Calculated volume per atom and density of states near the Fermi level for crystals that contain mercury

Below are volume per atom and density of states near the Fermi level for 11 crystals that contain mercury. They come from calculations with PBEsol, carried out in GPAW.

```
crystal,structure,volume per atom (Å³),DOS within 0.2 eV of the Fermi level (states/eV per atom)
TaHg2,Cmmm,19.4,0.4
LiHg,R-3m,19.5,0.3
Zn2InHg,F-43m,19.8,0.4
Zn2HgSn,F-43m,20.2,0.4
MnHg2Sn2,Fmmm,22.3,0.4
Hg7Pd,Pmm2,23.3,0.3
Hg4TeSe3,Cmmm,24.0,0.5
NaHg,CsCl type,24.4,0.4
Sr2CdHg4Sn,R-3m,25.5,0.5
Hg2AsI,P3m1,29.0,0.3
HgPbTe2,R-3m,29.9,0.3
```

In this table I see no clear relation between volume per atom and density of states near the Fermi level. A pair close in volume per atom but not in density of states near the Fermi level is TaHg2 and LiHg: volume per atom 19.4 Å³ and 19.5 Å³, density of states near the Fermi level 0.4 states/eV per atom and 0.3 states/eV per atom. HgPbTe2 has the largest volume per atom here, at 29.9 Å³, and TaHg2 the smallest, at 19.4 Å³.